For this exercise we computed the volume per atom, transverse speed of sound and elastic constant C12 of 13 crystals that contain carbon with PET-OMAD-S+D3(BJ), using UPET 0.3.1, and collected the results in the following table.

```
crystal          volume per atom (Å³)  transverse speed of sound (km/s)  C12 (GPa)
Si4GeC5 (R3m)                    10.5                               6.6        115
Si7SnC8 (R3m)                    10.8                               6.2        105
Si5SnC6 (P31m)                   10.9                               6.2        110
SnC7 (P-43m)                      7.9                               6.1        191
Si4SnC5 (P3m1)                   11.2                               5.9        107
Si4SnC5 (R3m)                    11.2                               5.8        109
TiSi3C4 (P3m1)                   10.8                               5.6        110
ZrSi5C6 (P31m)                   11.0                               5.6        152
Si5PbC6 (P31m)                   11.2                               5.4        116
Si5GeC4 (I-4)                    11.7                               5.3        118
TiSiC2 (P6_3mc)                  11.4                               4.5        111
ZrSiC2 (R3m)                     12.9                               3.4         92
HfSiC2 (P6_3mc)                  12.8                               2.8        109
```

As for the transverse speed of sound, the two ends of the range are marked by Si4GeC5 with 6.6 km/s and by HfSiC2 with 2.8 km/s. There is a general tendency in the table for the volume per atom to decrease as the transverse speed of sound increases. Contrary to this tendency, Si4SnC5 (P3m1) has a higher transverse speed of sound than TiSi3C4 (5.9 km/s against 5.6 km/s), while its volume per atom is larger (11.2 Å³ against 10.8 Å³). A mean transverse speed of sound of 6.0 km/s is found for the 5 crystals that contain tin, against 4.9 km/s for all the others.